# Minimum direct gap and formation energy in a set of crystals of space group Pmm2

This section reports calculated minimum direct gap and formation energy for 9 crystals of space group Pmm2. All values come from PBEsol calculations carried out in VASP.

```
crystal       minimum direct gap (eV)  formation energy (eV/atom)
AlGa5As3P3                      1.252                      −0.368
Al4In4Sb5As3                    0.225                      −0.147
Ta3SbO10                        1.891                      −2.503
MgBeCd2Se4                      1.385                      −0.743
GaAl3As4                        1.337                      −0.122
Ca2ScNbO6                       2.562                      −3.123
AlGaInSb3                       0.154                      −0.087
SrHfTiPbO6                      2.817                      −2.952
ZrTiGe2O8                       2.081                      −2.359
```

Crystals with a higher formation energy tend, on the whole, to have a smaller minimum direct gap. An exception is GaAl3As4 compared with AlGa5As3P3: although the formation energy of GaAl3As4 is higher (−0.122 eV/atom against −0.368 eV/atom), its minimum direct gap is larger (1.337 eV against 1.252 eV). The highest formation energy in the table belongs to AlGaInSb3 (−0.087 eV/atom). The lowest formation energy belongs to Ca2ScNbO6 (−3.123 eV/atom).